Calculations with GPAW 26.7.0 at the PBE+D3(BJ) level supply the electron affinity and minimum direct gap of the 11 films that contain nitrogen assembled in the table. Before these calculations, all structures were relaxed using PBE.

```json
[
  {"crystal": "GaN(110)", "crystal structure": "zinc blende", "film": "9.6 Å", "electron affinity (eV)": 4.261, "minimum direct gap (eV)": 1.604},
  {"crystal": "InN(110)", "crystal structure": "zinc blende", "film": "3.6 Å", "electron affinity (eV)": 4.119, "minimum direct gap (eV)": 1.437},
  {"crystal": "Ga2PN(11-20)", "crystal structure": "R3m", "film": "7.1 Å", "electron affinity (eV)": 4.351, "minimum direct gap (eV)": 1.052},
  {"crystal": "GaInAsN(11-20)", "crystal structure": "R3m", "film": "5.6 Å", "electron affinity (eV)": 4.427, "minimum direct gap (eV)": 0.485},
  {"crystal": "SiGeN2O(010)", "crystal structure": "Cc", "film": "11.4 Å", "electron affinity (eV)": 4.030, "minimum direct gap (eV)": 2.426},
  {"crystal": "Ga2AsN(11-20)", "crystal structure": "P3m1", "film": "5.4 Å", "electron affinity (eV)": 4.497, "minimum direct gap (eV)": 0.940},
  {"crystal": "Li4IN(11-20)", "crystal structure": "R-3m", "film": "3.9 Å", "electron affinity (eV)": 1.212, "minimum direct gap (eV)": 1.982},
  {"crystal": "ZnSiN2(11-20)", "crystal structure": "R3m", "film": "9.3 Å", "electron affinity (eV)": 4.257, "minimum direct gap (eV)": 1.151},
  {"crystal": "In2PN(11-20)", "crystal structure": "P3m1", "film": "7.8 Å", "electron affinity (eV)": 4.612, "minimum direct gap (eV)": 0.686},
  {"crystal": "Al5B5Sb2N8(11-20)", "crystal structure": "–", "film": "7 Å, Sb at the surface", "electron affinity (eV)": 3.869, "minimum direct gap (eV)": 1.386},
  {"crystal": "Al3AsN2(100)", "crystal structure": "Imm2", "film": "8.2 Å", "electron affinity (eV)": 3.654, "minimum direct gap (eV)": 1.547}
]
```

The data suggest that the electron affinity is generally smaller in crystals whose minimum direct gap is larger. One pair that goes against it is GaN(110) and Al5B5Sb2N8(11-20). Although GaN(110) has the larger minimum direct gap, 1.604 eV compared with 1.386 eV, its electron affinity of 4.261 eV is larger than the 3.869 eV of Al5B5Sb2N8(11-20). The largest electron affinity in the set belongs to In2PN(11-20) (4.612 eV), and the smallest to Li4IN(11-20) (1.212 eV).